We report the band gaps of 6 crystals that contain oxygen, calculated at the PBE+D3 level with SIESTA 5.4.2. Structural relaxation was carried out beforehand at the LDA level. The mean atomic mass requires no calculation, as it is fixed by the chemical formula. Band gaps from PBE+D3 are usually underestimated in comparison with measurement.

| crystal | structure | band gap (eV) | mean atomic mass (u) |
|---|---|---|---|
| GaPO4 | P3_121 | 4.89 | 27.45 |
| Al3InO6 | R3 | 3.94 | 29.18 |
| Al2GaInO6 | R3 | 3.34 | 33.45 |
| AlGa2InO6 | R3 | 2.91 | 37.72 |
| Ga3InO6 | R3 | 2.40 | 42.00 |
| GaInO3 | R-3 | 1.92 | 46.51 |

The band gap is largest for GaPO4, at 4.89 eV, and smallest for GaInO3, at 1.92 eV. Ordering the crystals by mean atomic mass gives exactly the reverse of the sequence obtained by ordering them by band gap, with no exceptions.